Here we compare 11 elemental crystals. For each, the table gives the elastic constant C13, basal-plane Drude plasma energy and shear modulus. These were calculated with PBEsol, using Quantum ESPRESSO 7.5.

\begin{tabular}{lrrr}
\hline
crystal & C13 (GPa) & basal-plane Drude plasma energy (eV) & shear modulus (GPa) \\
\hline
Tc (hcp) & 203.59 & 7.73 & 154 \\
Zr (hcp) & 72.54 & 3.96 & 32 \\
Os (hcp) & 238.30 & 8.06 & 283 \\
Hf (hcp) & 73.44 & 4.16 & 56 \\
Ti (hcp) & 82.93 & 3.88 & 45 \\
Co (hcp) & 127.04 & 6.28 & 121 \\
Sc (hcp) & 29.71 & 3.22 & 35 \\
Li (R-3m) & 6.16 & 6.50 & 6 \\
Re (hcp) & 234.82 & 7.09 & 188 \\
Ti (P6/mmm) & 58.37 & 3.27 & 64 \\
Y (hcp) & 23.91 & 3.51 & 27 \\
\hline
\end{tabular}

Os has the highest elastic constant C13 here, 238.30 GPa. Li has the lowest, 6.16 GPa. Crystals with a higher elastic constant C13 mostly have a higher shear modulus as well. This is a tendency, not a strict rule. One exception is Ti (hcp) against Ti (P6/mmm). Ti (hcp) has the higher elastic constant C13 (82.93 GPa against 58.37 GPa). Yet its shear modulus is lower: 45 GPa against 64 GPa.